# Results for maximum gap near the Fermi level and substitution energy of point defects in crystals that contain oxygen

The table lists the maximum gap near the Fermi level and substitution energy of 18 point defects in crystals that contain oxygen, as calculated with LDA in Quantum ESPRESSO.

```
crystal    crystal structure                                                             defect  max. gap near the Fermi level (eV)  substitution energy (eV)
SiGeO4               P-42_1m                                         Al-doped, cell of 24 atoms                                 3.7                     −2.19
FeH2SO5                 C2/c                                          F-doped, cell of 36 atoms                                 0.4                      1.22
MgSiO3                  C2/m                                         Cl-doped, cell of 30 atoms                                 3.8                      6.29
TaNbO5                    Pm                                         Br-doped, cell of 28 atoms                                 1.7                      4.12
SrO                rock salt                                          N-doped, cell of 32 atoms                                 2.2                      5.74
Ba3W2O9                 R-3c                                         Sr-doped, cell of 28 atoms                                 3.4                      0.26
Zn2GeSnO6                 R3                                         Au-doped, cell of 40 atoms                                 1.0                      5.09
BaTiO3                  Amm2                                         Sr-doped, cell of 40 atoms                                 2.0                     −0.21
BaZrO3      cubic perovskite                                         Hf-doped, cell of 40 atoms                                 3.2                     −0.47
ZnAl2O4               spinel                                         Mg-doped, cell of 28 atoms                                 4.4                     −2.58
ZrTiO4                 I-4m2  Nb-doped, −1% biaxial strain in the (001) plane, cell of 30 atoms                                 2.8                      1.36
SiO2                P4_12_12                                          B-doped, cell of 24 atoms                                 5.4                      4.15
ScIn3O6                   R3                                         Pb-doped, cell of 40 atoms                                 1.4                      2.39
NaNbO3                   R3c                                         Ti-doped, cell of 40 atoms                                 2.4                      1.57
Zr3HfO8                 Pmm2                                          F-doped, cell of 24 atoms                                 3.9                      1.55
MgZn2CdO4               Pmm2  In-doped, −3% biaxial strain in the (100) plane, cell of 32 atoms                                 0.7                     −0.70
GaInO3                   R3c                                         Ge-doped, cell of 40 atoms                                 1.7                      1.23
Na4Br2O               I4/mmm                                          F-doped, cell of 35 atoms                                 1.9                     −0.59
```

For Cl-doped MgSiO3 a substitution energy of 6.29 eV was obtained, the highest in the set, and for Mg-doped ZnAl2O4 one of −2.58 eV, the lowest. No clear relation between the substitution energy and the maximum gap near the Fermi level is seen in this table. For Br-doped TaNbO5 and B-doped SiO2, the substitution energies of 4.12 eV and 4.15 eV are close, whereas the maximum gaps near the Fermi level, 1.7 eV and 5.4 eV, are not.

The defect energies are calculated for neutral defects, with atoms exchanged with the pure elements.